## Calculated elastic constant C11, bulk modulus, Young's modulus and onset of strong absorption of crystals that contain silicon

Calculated elastic constant C11, bulk modulus, Young's modulus and onset of strong absorption are given for 9 crystals that contain silicon. The calculations used r2SCAN and were run in VASP.

| crystal | C11 (GPa) | bulk modulus (GPa) | Young's modulus (GPa) | onset of absorption above 10 per μm (eV) |
|---|---|---|---|---|
| MoSi2 (P6_222) | 441 | 222 | 395 | 1.333 |
| MgSiAs2 (I-42d) | 107 | 66 | 84 | 2.612 |
| SiC (zinc blende) | 414 | 227 | 472 | 5.178 |
| FeSi (P2_13) | 447 | 245 | 409 | 0.844 |
| Mg2Si (antifluorite) | 130 | 59 | 120 | 2.409 |
| Ca3SiO (Pm-3m) | 144 | 66 | 131 | 0.482 |
| SiC (P3m1) | 518 | 215 | 430 | 5.092 |
| WSi2 (P6_222) | 464 | 238 | 402 | 1.273 |
| CdSiAs2 (I-42d) | 105 | 69 | 89 | 2.120 |

The onset of strong absorption ranges from 0.482 eV for Ca3SiO to 5.178 eV for SiC (zinc blende). No clear dependence of the Young's modulus on the onset of strong absorption can be read from the table.